# Overview of electron affinity and band gap in films that contain silicon

The electron affinity and band gap shown here for 8 films that contain silicon come from SCAN calculations run in GPAW. The crystal structures had been relaxed with PBE before these calculations.

| crystal | crystal structure | film | electron affinity (eV) | band gap (eV) |
|---|---|---|---|---|
| Si3Sn(11-20) | P3m1 | 4.1 Å, H-capped | 2.77 | 2.94 |
| SiGe3(11-20) | P3m1 | 6.0 Å, H-capped | 3.10 | 2.14 |
| Si3Ge2Sn(100) | Imm2 | 4.1 Å, H-capped | 3.27 | 1.76 |
| Si4H(111) | – | 13 Å, H-capped, H at the surface | 3.73 | 1.26 |
| SiO2(0001) | P3_121 | 12.9 Å | 4.48 | 4.26 |
| Si4Br(111) | – | 13 Å, H-capped, Br at the surface | 4.57 | 1.09 |
| Si4Cl(111) | – | 13 Å, H-capped, Cl at the surface | 4.90 | 1.13 |
| Si4F(111) | – | 13 Å, H-capped, F at the surface | 5.76 | 1.10 |

Of all entries, Si4F(111) has the largest electron affinity, at 5.76 eV, and Si3Sn(11-20) the smallest, at 2.77 eV. Crystals with a larger band gap mostly have a smaller electron affinity. Not every pair follows this. For SiO2(0001), the band gap is larger than for SiGe3(11-20) (4.26 eV against 2.14 eV), but the electron affinity is larger (4.48 eV against 3.10 eV).